# Calculated minimum direct gap and effective hole mass of crystals of space group Amm2

We calculated the minimum direct gap and effective hole mass of 10 crystals of space group Amm2 with r2SCAN in GPAW and give the results in the table. The mean atomic mass is not a calculated result. It follows directly from the formula.

```
crystal      minimum direct gap (eV)  hole mass (mₑ)  mean atomic mass (u)
AlIn3Sb2P2                       0.4            0.28                 84.61
SrCa3Zn2P4                       0.7            0.44                 46.25
Zr3HfS8                          1.3            0.43                 59.05
Al4As3P                          1.8            0.29                 45.46
BaTi2SnO6                        2.2            2.23                 44.78
Ba3SrTi2O8                       2.4            1.56                 51.67
Sr3ZrHfTiO9                      3.4            1.46                 48.30
KLaZr2O6                         4.0            1.43                 45.64
BaZr2PbO6                        4.4            1.64                 62.30
KYHf2O6                          5.0            1.62                 58.10
```

Of the crystals in the table, BaTi2SnO6 has the largest effective hole mass, 2.23 mₑ, and AlIn3Sb2P2 the smallest, 0.28 mₑ. The minimum direct gap and the effective hole mass tend to go together. A larger minimum direct gap usually comes with a larger effective hole mass.

Compare KLaZr2O6 and BaTi2SnO6: the minimum direct gap is 4.0 eV for KLaZr2O6 and 2.2 eV for BaTi2SnO6, while the effective hole mass is 1.43 mₑ and 2.23 mₑ. So here the larger minimum direct gap goes with the smaller effective hole mass. A further case is Al4As3P compared with SrCa3Zn2P4. Although Al4As3P has the larger minimum direct gap of the two, at 1.8 eV against 0.7 eV, it shows the smaller effective hole mass, 0.29 mₑ against 0.44 mₑ. Split by whether they contain oxygen, the crystals give mean effective hole masses of 1.66 mₑ (the 6 that do) and 0.36 mₑ (the rest).